The table gives mean nearest-neighbour distance and minimum direct gap for 8 crystals of two elements, calculated with LDA in VASP.

| crystal | structure | mean nearest-neighbour distance (Å) | minimum direct gap (eV) |
|---|---|---|---|
| Be2C | antifluorite | 1.85 | 4.1 |
| Cu2S | Pn-3m | 2.09 | 1.3 |
| SiGe7 | P-4m2 | 2.43 | 0.3 |
| CdS | wurtzite | 2.50 | 1.0 |
| MgSe | zinc blende | 2.55 | 2.6 |
| KF | rock salt | 2.58 | 6.3 |
| PbSe | zinc blende | 2.91 | 0.9 |
| SrCl2 | fluorite | 2.95 | 5.1 |

Mean nearest-neighbour distance and minimum direct gap show no clear relation in this table. At the ends of the mean nearest-neighbour distance range stand Be2C, with 1.85 Å, and SrCl2, with 2.95 Å.